Results for films that contain silicon: density of states near the Fermi level and work function

The table lists the density of states near the Fermi level and work function of 19 films that contain silicon, calculated with PBE in GPAW.

| crystal | crystal structure | film | DOS within 0.2 eV of the Fermi level (states/eV per atom) | work function (eV) |
|---|---|---|---|---|
| ScZrHf2Si4(100) | – | 11 Å, Sc at the surface | 0.5 | 3.56 |
| Zr2AlSi(010) | – | 8 Å, Al at the surface | 0.8 | 3.97 |
| NiPdSi2(100) | P2_1 | 13.6 Å | 0.4 | 4.80 |
| Ti2SiGe3(100) | C2 | 8.7 Å | 0.6 | 4.21 |
| ZrHf2Si3(001) | – | 8 Å, Zr at the surface | 0.8 | 3.85 |
| MnCoSi(100) | Pnma | 5.7 Å | 0.6 | 4.00 |
| CaSiGe(11-20) | R3m | 5.9 Å | 0.8 | 3.57 |
| LaIrSi3(100) | I4mm | 6.4 Å | 0.4 | 3.99 |
| IrSi(100) | Pnma | 13.9 Å | 0.6 | 4.94 |
| ScNbSi2(010) | Pmc2_1 | 10.4 Å | 0.7 | 3.71 |
| SiSn2C(11-20) | P3m1 | 5.9 Å | 0.5 | 4.72 |
| Nb2SiN3(10-10) | P-3m1 | 7.4 Å | 0.6 | 3.81 |
| NbSiC2(11-20) | P6_3mc | 6.4 Å | 0.3 | 3.76 |
| Mo2SiGe(100) | – | 10 Å, Mo at the surface | 0.8 | 4.26 |
| YNi2Si2(100) | I4/mmm | 4.0 Å | 0.8 | 4.27 |
| CoCuSi2(100) | Pmn2_1 | 10.2 Å | 0.5 | 4.55 |
| LaRhSi3(100) | I4mm | 6.4 Å | 0.4 | 3.88 |
| MoSiGe(100) | Pmn2_1 | 3.4 Å | 0.6 | 4.47 |
| W3MoSi8(010) | Immm | 7.9 Å | 0.6 | 4.46 |

Among these crystals, the work function of IrSi(100) is largest, at 4.94 eV. That of ScZrHf2Si4(100) is smallest, at 3.56 eV. The data give no clear link between the density of states near the Fermi level and the work function. Averaged over the 3 crystals that contain niobium, the work function is 3.76 eV. The remaining crystals average 4.22 eV.